Scope: 8 crystals that contain selenium. Quantities: refractive index at 589 nm and extinction coefficient at 589 nm. Method: PBEsol, run in GPAW 26.7.0. The column for mean atomic mass follows directly from each formula and involves no calculation of the crystal.

```
crystal,refractive index at 589 nm,mean atomic mass (u),extinction coefficient at 589 nm
PbSe (rock salt),5.834,143.1,3.018
ZnPb3Se4 (Pm-3m),4.571,125.4,2.738
CuBSeS (I2_12_12_1),3.661,46.3,0.068
CaWSe4 (I4_1/a),3.171,90.0,1.323
GaCuSe2 (I-42d),3.112,72.8,1.363
AlCuSe2 (R3m),3.072,62.1,0.572
AlAgSe2 (Amm2),3.026,73.2,0.500
ZnWSe4 (Pnc2),2.454,94.2,2.775
```

Crystals with a higher mean atomic mass mostly have a higher extinction coefficient at 589 nm as well. Compare ZnPb3Se4 and ZnWSe4. The mean atomic mass is 125.4 u for ZnPb3Se4 and 94.2 u for ZnWSe4, and the extinction coefficient at 589 nm is 2.738 for ZnPb3Se4 and 2.775 for ZnWSe4. The crystal with the higher mean atomic mass thus has the lower extinction coefficient at 589 nm, against the tendency.

The extinction coefficient at 589 nm ranges from 0.068 for CuBSeS to 3.018 for PbSe. Mean extinction coefficient at 589 nm: 0.668 for the 3 crystals that contain copper, 2.071 for the rest.